Films with (010) faces: mean nearest-neighbour distance, surface energy, maximum atomic spin moment and density of states near the Fermi level

The table below lists the mean nearest-neighbour distance, surface energy, maximum atomic spin moment and density of states near the Fermi level of 6 films with (010) faces, calculated with PBE in Quantum ESPRESSO.

```
crystal      crystal structure    film  mean nearest-neighbour distance (Å)  surface energy (J/m²)  max. spin moment of an atom (μB)  DOS within 0.2 eV of the Fermi level (states/eV per atom)
Ni2Pt(010)              P2_1/m   6.7 Å                               2.4668                   2.04                               0.9                                                      1.679
CoNiCu(010)               Imm2   9.0 Å                               2.4510                   2.05                               1.9                                                      1.220
FeCoB2(010)             Pmc2_1   3.9 Å                               1.8645                   2.77                               2.4                                                      0.960
FeCoB(010)                Ima2   5.0 Å                               1.9917                   3.09                               2.5                                                      0.847
FeCo(010)               P2_1/m  12.0 Å                               2.4074                   2.32                               2.8                                                      0.909
Fe4Ni(010)                Fmmm   8.0 Å                               2.4430                   2.25                               2.8                                                      0.949
```

In most cases, the crystal with the larger mean nearest-neighbour distance has the lower surface energy. An example that does not fit is FeCoB(010), whose mean nearest-neighbour distance (1.9917 Å) is larger than that of FeCoB2(010) (1.8645 Å), although its surface energy (3.09 J/m²) is higher than that of FeCoB2(010) (2.77 J/m²). The mean nearest-neighbour distance ranges from 1.8645 Å for FeCoB2(010) to 2.4668 Å for Ni2Pt(010).